### Table of density of states near the Fermi level and net spin moment per atom: films that contain platinum

This table holds density of states near the Fermi level and net spin moment per atom of 6 films that contain platinum, all worked out by calculation in SIESTA with BLYP. Crystal structures were relaxed with PBEsol before these calculations.

```
crystal         crystal structure   film  DOS within 0.2 eV of the Fermi level (states/eV per atom)  net moment per atom (μB)
FeCoPt2(110)                 Pmmm  6.5 Å                                                        1.0                       1.4
NiCu2Pt(010)                   Cm  4.0 Å                                                        0.9                       0.2
MnFe3NiPt(110)               P4mm  5.4 Å                                                        1.2                       2.2
FeNi2Pt(110)                 Imma  8.5 Å                                                        0.8                       1.2
VPt3(111)              Cu3Au type  6.7 Å                                                        1.3                       0.3
CoNiPt2(110)                 Pmmm  6.4 Å                                                        1.3                       0.9
```

No clear pattern links the net spin moment per atom to the density of states near the Fermi level among these crystals.